We run PBE calculations in the unnamed plane-wave code on 11 point defects in crystals that contain tin and collect their maximum gap near the Fermi level and change in volume per atom in the table below.

| crystal | crystal structure | defect | max. gap near the Fermi level (eV) | change in volume (%) |
|---|---|---|---|---|
| Si4GeSn | P3m1 | Al-doped, cell of 24 atoms | 0.2 | 0.81 |
| Si3Sn | P-4m2 | Ga-doped, +1.6% biaxial strain in the (001) plane, cell of 32 atoms | 0.4 | 0.31 |
| Hg2SnSe4 | I-4 | 10% Li | 0.4 | -1.56 |
| SnC | P6_3mc | 16.7% Ga | 0.5 | -3.27 |
| SnPbTeS | R3m | Al-doped, cell of 28 atoms | 0.7 | -2.74 |
| Cs2SnI3Br3 | Fmm2 | S-doped, cell of 36 atoms | 0.7 | 1.54 |
| SiSn3C4 | Amm2 | 16.7% B | 0.9 | -1.06 |
| MgZnSn4O10 | Amm2 | Sb-doped, cell of 48 atoms | 1.1 | 0.85 |
| MgGeSnO5 | Amm2 | F-doped, cell of 48 atoms | 1.6 | 1.74 |
| SnP2O7 | P-1 | F-doped, cell of 40 atoms | 2.5 | 2.81 |
| Ba2SrZr2SnO9 | Cmmm | F-doped, cell of 30 atoms | 2.7 | 3.18 |

The maximum gap near the Fermi level runs from 0.2 eV for Al-doped Si4GeSn up to 2.7 eV for F-doped Ba2SrZr2SnO9. The table shows a clear tendency. Crystals whose maximum gap near the Fermi level is larger mostly have a change in volume per atom that is larger too. Al-doped SnPbTeS breaks this: its maximum gap near the Fermi level is 0.7 eV against 0.2 eV for Al-doped Si4GeSn, so it has the larger maximum gap near the Fermi level, yet its change in volume per atom of -2.74 % is smaller than the 0.81 % of Al-doped Si4GeSn. Among these crystals, 4 contain oxygen. Their maximum gap near the Fermi level averages 2.0 eV, compared with 0.5 eV for the others.